Summary of calculated volume per atom and formation energy in crystals of space group Pa-3

Here we summarize PET-OMat-S calculations in UPET of the volume per atom and formation energy for 15 crystals of space group Pa-3. Unlike the other columns, the mean atomic mass is taken from the formula rather than calculated.

| crystal | volume per atom (Å³) | mean atomic mass (u) | formation energy (eV/atom) |
|---|---|---|---|
| OsSe2 | 18.16 | 116 | -0.17 |
| FeSe2 | 15.96 | 71 | -0.33 |
| CoSe2 | 16.78 | 72 | -0.28 |
| BaSb2 | 47.56 | 127 | -0.24 |
| ZnSe2 | 21.64 | 74 | -0.33 |
| AlSb | 27.47 | 74 | -0.04 |
| CoS2 | 13.96 | 41 | -0.36 |
| InSb | 33.00 | 118 | -0.04 |
| FeS2 | 13.03 | 40 | -0.52 |
| PdTe2 | 24.94 | 121 | -0.31 |
| CoSb2 | 20.31 | 101 | -0.03 |
| PdS2 | 17.56 | 57 | -0.23 |
| PtBi2 | 26.64 | 204 | -0.20 |
| PtSb2 | 23.41 | 146 | -0.45 |
| GaSb | 27.45 | 96 | -0.05 |

Of all the crystals listed, BaSb2 has the largest volume per atom (47.56 Å³) and FeS2 the smallest (13.03 Å³). Crystals with a larger volume per atom mostly have a higher mean atomic mass as well, though the trend is not strict. The trend does not hold for AlSb and PtSb2. With 27.47 Å³ against 23.41 Å³, AlSb has the larger volume per atom, and still its mean atomic mass, at 74 u, is lower than that of PtSb2, at 146 u. InSb and PtBi2 also go against the tendency. The volume per atom of InSb is larger (33.00 Å³ against 26.64 Å³), but its mean atomic mass (118 u) is lower than that of PtBi2 (204 u). The 6 crystals that contain antimony have a mean volume per atom of 29.87 Å³, and the others one of 18.74 Å³. In the series AlSb 27.47 Å³, GaSb 27.45 Å³, InSb 33.00 Å³, with one element changing down its group, the volume per atom does not follow a single direction.